# Table of maximum atomic spin moments for crystals that contain zinc

Below are 6 crystals that contain zinc. Their maximum atomic spin moments come from calculations with PBE+U in VASP. Unlike the other columns, the mean atomic mass is not calculated. It is taken from the formula.

```
crystal              mean atomic mass (u)  max. spin moment of an atom (μB)
ZnFeMo3O8 (Cmc2_1)                  41.31                               3.8
V3ZnO6 (Cmmm)                       31.42                               2.3
MnZnCo4O8 (F-43m)                   34.57                               4.5
Na2V2ZnO7 (P-42_1m)                 27.10                               0.0
EuZnGa3 (Pm-3m)                     85.30                               6.7
KMnZnF6 (Imma)                      30.38                               3.8
```

The maximum atomic spin moment is largest for EuZnGa3, at 6.7 μB. It is smallest for Na2V2ZnO7, at 0.0 μB. Crystals with a larger maximum atomic spin moment mostly have a higher mean atomic mass as well. This is a trend, not a strict rule. The trend does not hold for MnZnCo4O8 and ZnFeMo3O8. MnZnCo4O8 has a maximum atomic spin moment of 4.5 μB and ZnFeMo3O8 one of 3.8 μB. Still, the mean atomic mass of MnZnCo4O8 is lower: 34.57 u against 41.31 u.